For 18 crystals that contain cadmium, the density and volume per atom were computed with Quantum ESPRESSO using PBEsol. The values are collected in the table below. The mean atomic mass is not a calculated result. It follows directly from the chemical formula.

| crystal | structure | mean atomic mass (u) | density (g/cm³) | volume per atom (Å³) |
|---|---|---|---|---|
| MgCdHg2Te4 | Pm | 131.0 | 6.34 | 34.3 |
| Cd5HgTe5S | Cm | 119.4 | 6.06 | 32.7 |
| BaCdSb2 | I4/mmm | 123.3 | 6.68 | 30.7 |
| CdHg2Te3 | C2 | 149.4 | 8.25 | 30.1 |
| CdSnS2 | P-4m2 | 73.8 | 4.29 | 28.6 |
| Cd6TeSe3S2 | P31m | 91.9 | 5.46 | 27.9 |
| BaCdBiF | P4/nmm | 119.4 | 7.63 | 26.0 |
| CdAs | Pbca | 93.7 | 6.64 | 23.4 |
| ZnCd3S4 | P3m1 | 66.4 | 4.72 | 23.4 |
| MgCd3Se4 | Cmmm | 84.7 | 6.41 | 21.9 |
| MgCdCu4Sn2S8 | P-42m | 55.3 | 4.49 | 20.5 |
| NaYCdN2 | P-4m2 | 50.5 | 4.26 | 19.7 |
| Cr2CdS4 | spinel | 49.2 | 4.37 | 18.7 |
| AlCd2Ni | Pm | 77.6 | 7.52 | 17.1 |
| Li2Cd2PN | R3m | 47.3 | 5.10 | 15.4 |
| CaCd5O6 | P-62m | 58.2 | 6.32 | 15.3 |
| V2ZnCdO7 | C2 | 35.6 | 4.58 | 12.9 |
| ZnCd5O6 | P-3m1 | 60.3 | 8.06 | 12.4 |

No crystal in the table exceeds MgCdHg2Te4 in volume per atom (34.3 Å³), and none falls below ZnCd5O6 (12.4 Å³). Crystals with a higher mean atomic mass tend to have a larger volume per atom as well. A comparison of ZnCd5O6 with Cr2CdS4 runs the other way. With 60.3 u against 49.2 u, the mean atomic mass of ZnCd5O6 is higher, while its volume per atom, 12.4 Å³ against 18.7 Å³, is smaller. Averaged over the 3 crystals that contain mercury, the volume per atom is 32.4 Å³, whereas the others average 20.9 Å³.

Whether every crystal listed here can actually be made is not something such calculations reveal, and some are known only on paper.